Table of band gap and effective hole mass for crystals that contain selenium

I ran SCAN calculations in VASP for 12 crystals that contain selenium, and the table gives the band gap and effective hole mass that came out of them. Before these calculations, I relaxed the crystal structures with PBE+D3(BJ). Unlike the other columns, the mean atomic mass follows from the formula alone.

| crystal | structure | band gap (eV) | hole mass (mₑ) | mean atomic mass (u) |
|---|---|---|---|---|
| Al2SeS | R3m | 1.558 | 0.531 | 41.25 |
| Mo2Se3S | P-6m2 | 0.478 | 1.067 | 76.81 |
| MoSeS | Imm2 | 0.841 | 0.789 | 68.99 |
| In4Te2SeS | Pm | 0.524 | 0.159 | 103.19 |
| Nb2Se3SBr4 | Cm | 1.046 | 1.585 | 77.44 |
| Sc2TeSe2 | R3m | 0.427 | 0.439 | 75.09 |
| ScSbTe2Se | P2_1/m | 0.786 | 0.337 | 100.18 |
| Ga4Te2SeS | P3m1 | 0.447 | 0.222 | 80.64 |
| In2SeS | P6_3mc | 0.860 | 0.243 | 85.17 |
| Nb2SeS3Br4 | Cm | 1.359 | 1.808 | 68.06 |
| Mo4Se3S5 | P3m1 | 0.408 | 0.911 | 65.08 |
| Pt2SnSe3S3 | Cm | 0.340 | 0.436 | 93.55 |

The largest effective hole mass in the table belongs to Nb2SeS3Br4, at 1.808 mₑ, and the smallest to In4Te2SeS, at 0.159 mₑ. On the whole, the effective hole mass is smaller where the mean atomic mass is higher, though not in every case.

Compare Nb2Se3SBr4 with Al2SeS. Although Nb2Se3SBr4 has the higher mean atomic mass, 77.44 u against 41.25 u, its effective hole mass of 1.585 mₑ is larger than that of Al2SeS, 0.531 mₑ. Of the crystals in the table, 4 contain tellurium. Their mean effective hole mass is 0.289 mₑ, while the others average 0.921 mₑ. MoSeS and Nb2SeS3Br4 have nearly the same mean atomic mass, 68.99 u and 68.06 u, but clearly different effective hole masses: 0.789 mₑ and 1.808 mₑ.